**Crystals that contain vanadium compared by net spin moment per atom and density of states near the Fermi level**

For 10 crystals that contain vanadium, the table gives the net spin moment per atom and density of states near the Fermi level as calculated with r2SCAN in VASP. Before these calculations, the crystal structures are relaxed with PBE.

| crystal | structure | net moment per atom (μB) | DOS within 0.2 eV of the Fermi level (states/eV per atom) |
|---|---|---|---|
| V3Co2NiSi3 | P3m1 | 0.11 | 0.34 |
| Na2VF6 | P-31m | 0.11 | 0.61 |
| Zr2HfVN4 | Pmm2 | 0.27 | 0.30 |
| VGaGeC | P3m1 | 0.27 | 0.38 |
| HfTiVN3 | Imm2 | 0.28 | 0.38 |
| VO2 | rutile | 0.33 | 0.46 |
| VO2 | I4_1/amd | 0.33 | 0.58 |
| La2VCrO6 | P4/mmm | 0.50 | 0.23 |
| HfVN2 | P4/mmm | 0.53 | 0.34 |
| VMnN2 | R-3m | 1.11 | 0.56 |

We find no clear connection between the density of states near the Fermi level and the net spin moment per atom of these crystals.